Minimum direct gap and mean nearest-neighbour distance across films with (110) faces that contain nitrogen

Here we have 14 films with (110) faces that contain nitrogen, and for each one the table lists the minimum direct gap and mean nearest-neighbour distance, all calculated with PBE in Quantum ESPRESSO 7.5.

```json
[
  {"crystal": "YSc2GaN4(110)", "crystal structure": "–", "film": "10 Å, Ga at the surface", "minimum direct gap (eV)": 0.3, "mean nearest-neighbour distance (Å)": 2.163},
  {"crystal": "In2PN(110)", "crystal structure": "–", "film": "8 Å, N at the surface", "minimum direct gap (eV)": 0.3, "mean nearest-neighbour distance (Å)": 2.289},
  {"crystal": "YSc2AlN4(110)", "crystal structure": "–", "film": "10 Å, Al at the surface", "minimum direct gap (eV)": 0.5, "mean nearest-neighbour distance (Å)": 2.132},
  {"crystal": "MgHf2IN3(110)", "crystal structure": "P4/mmm", "film": "6.7 Å", "minimum direct gap (eV)": 0.5, "mean nearest-neighbour distance (Å)": 2.307},
  {"crystal": "YSc2In2N5(110)", "crystal structure": "C2/m", "film": "9.4 Å", "minimum direct gap (eV)": 0.7, "mean nearest-neighbour distance (Å)": 2.151},
  {"crystal": "YN(110)", "crystal structure": "rock salt", "film": "10.4 Å", "minimum direct gap (eV)": 0.7, "mean nearest-neighbour distance (Å)": 2.282},
  {"crystal": "Ca3BN3(110)", "crystal structure": "P4/mmm", "film": "12.6 Å", "minimum direct gap (eV)": 0.8, "mean nearest-neighbour distance (Å)": 1.895},
  {"crystal": "InN(110)", "crystal structure": "zinc blende", "film": "5.4 Å", "minimum direct gap (eV)": 0.8, "mean nearest-neighbour distance (Å)": 2.106},
  {"crystal": "Al2InN3(110)", "crystal structure": "Cmc2_1", "film": "4.9 Å", "minimum direct gap (eV)": 0.9, "mean nearest-neighbour distance (Å)": 1.888},
  {"crystal": "ScAlN2(110)", "crystal structure": "P4/mmm", "film": "4.3 Å", "minimum direct gap (eV)": 1.0, "mean nearest-neighbour distance (Å)": 2.053},
  {"crystal": "GaN(110)", "crystal structure": "zinc blende", "film": "9.6 Å", "minimum direct gap (eV)": 1.5, "mean nearest-neighbour distance (Å)": 1.925},
  {"crystal": "Ti2N2O(110)", "crystal structure": "Cmc2_1", "film": "5.2 Å", "minimum direct gap (eV)": 2.2, "mean nearest-neighbour distance (Å)": 1.813},
  {"crystal": "AlN(110)", "crystal structure": "zinc blende", "film": "14.0 Å", "minimum direct gap (eV)": 2.8, "mean nearest-neighbour distance (Å)": 1.874},
  {"crystal": "BN(110)", "crystal structure": "zinc blende", "film": "10.3 Å", "minimum direct gap (eV)": 3.0, "mean nearest-neighbour distance (Å)": 1.529}
]
```

Nothing in the table has a mean nearest-neighbour distance above that of MgHf2IN3(110), 2.307 Å, or below that of BN(110), 1.529 Å. There's a trend here: go to a larger mean nearest-neighbour distance and the minimum direct gap tends to be smaller. Not every pair fits. With 2.307 Å, MgHf2IN3(110) has a larger mean nearest-neighbour distance than YSc2GaN4(110) (2.163 Å), and still its minimum direct gap of 0.5 eV is larger than that of YSc2GaN4(110), 0.3 eV. Next, YN(110) and YSc2AlN4(110) give us one more exception. Even though YN(110) has the larger mean nearest-neighbour distance (2.282 Å, compared with 2.132 Å for YSc2AlN4(110)), the minimum direct gap of YN(110) is larger, at 0.7 eV against 0.5 eV. Now Al2InN3(110) and AlN(110) are almost equal in mean nearest-neighbour distance, 1.888 Å and 1.874 Å, yet their minimum direct gap differs clearly, 0.9 eV against 2.8 eV.